Using SevenNet and SevenNet-l3i5, we obtained the lattice parameter b and Poisson's ratio of 13 crystals of space group Amm2 that contain phosphorus, listed in the table that follows.

\begin{tabular}{lrr}
\hline
crystal & b (Å) & Poisson's ratio \\
\hline
Al4AsP3 & 7.850 & 0.297 \\
Al2In2As3P & 8.339 & 0.287 \\
Al4SbP3 & 8.034 & 0.283 \\
In4SbP3 & 8.697 & 0.267 \\
In4As3P & 8.676 & 0.293 \\
Al4As3P & 8.010 & 0.301 \\
In3AuAs3P & 8.576 & 0.325 \\
Ga4SbP3 & 8.021 & 0.268 \\
AlIn3As3P & 8.507 & 0.291 \\
B4BiP3 & 6.755 & 0.203 \\
B4SbP3 & 6.684 & 0.286 \\
Al3InAs3P & 8.180 & 0.287 \\
B4AsP3 & 6.528 & 0.288 \\
\hline
\end{tabular}

Knowing the Poisson's ratio of a crystal in this set says little about its lattice parameter b.